Calculated band gap and density for crystals that contain strontium

For 9 crystals that contain strontium, the table gives the band gap and density as calculated with PBE+D3 using GPAW 26.7.0.

| crystal | structure | band gap (eV) | density (g/cm³) |
|---|---|---|---|
| SrAl3Ga | F222 | 0.00 | 3.60 |
| SrAl3Ga | Cmme | 0.00 | 3.60 |
| SrHg | CsCl type | 0.00 | 7.74 |
| SrCeO3 | P3m1 | 1.89 | 5.94 |
| SrO | rock salt | 3.37 | 5.00 |
| CsSrI3 | cubic perovskite | 3.70 | 3.86 |
| BaSrCl2F2 | Imma | 5.66 | 4.21 |
| SrClF | P4/nmm | 5.92 | 3.93 |
| BaSrF4 | P4/mmm | 6.51 | 4.57 |

Sorting the table by band gap leaves the density without a clear pattern.

Calculations with PBE+D3 usually give band gaps smaller than the measured ones.